In this exercise we look at 9 crystals of space group Amm2 that contain oxygen. For each one, the volume per atom, formation energy and band gap were calculated with PBEsol, using GPAW.

\begin{tabular}{lrrr}
\hline
crystal & volume per atom (Å³) & formation energy (eV/atom) & band gap (eV) \\
\hline
Zr2HfGeO8 & 10.8 & -2.97 & 2.550 \\
Hf3SnO8 & 11.1 & -3.04 & 2.967 \\
Cu2SeSO8 & 11.5 & -0.82 & 0.000 \\
IrWO5 & 12.9 & -1.44 & 0.000 \\
TaPb2PO6 & 13.8 & -1.78 & 0.468 \\
BaSrTe4O12 & 14.3 & -1.63 & 1.951 \\
BaSrZr2O6 & 14.3 & -3.36 & 3.228 \\
Sc3BiSe2O4 & 15.5 & -2.45 & 1.015 \\
K2CuAuO4 & 18.4 & -0.87 & 0.497 \\
\hline
\end{tabular}

If we sort by volume per atom, K2CuAuO4 comes out on top with 18.4 Å³ and Zr2HfGeO8 ends up last with 10.8 Å³. There is no obvious tendency linking formation energy and volume per atom among these crystals. Keep in mind that PBEsol tends to give band gaps that are smaller than measured values.